## Mean nearest-neighbour distance, density and density of states near the Fermi level in crystals that contain silver

I calculated the mean nearest-neighbour distance, density and density of states near the Fermi level of 8 crystals that contain silver with PBEsol, using VASP 6.6.1, and the table lists the results. Unlike the other columns, the mean atomic mass comes from the formula and not from any calculation.

```
crystal	mean nearest-neighbour distance (Å)	density (g/cm³)	mean atomic mass (u)	DOS within 0.2 eV of the Fermi level (states/eV per atom)
Ag2AuSb2 (Aea2)	2.758	9.895	131.2	0.3
NaAg4Sb2 (R-3m)	2.856	7.566	99.7	0.3
CoAgPdSn (Pm)	2.683	10.554	98.0	0.9
ScAgPt2O4 (Immm)	2.024	10.532	75.9	0.6
LiAg2 (P6/mmm)	2.694	7.282	74.2	0.3
Ni3Ag (Cmmm)	2.563	9.848	71.0	1.5
Al2Cu2Ag (R3m)	2.594	6.821	57.8	0.3
Sc2AgSnN4 (P-6m2)	2.129	5.660	46.6	0.3
```

Where one crystal has a larger mean nearest-neighbour distance than another, its mean atomic mass is usually higher too. The mean atomic mass of Al2Cu2Ag is lower than that of ScAgPt2O4 (57.8 u against 75.9 u), even though Al2Cu2Ag has the larger mean nearest-neighbour distance (2.594 Å against 2.024 Å).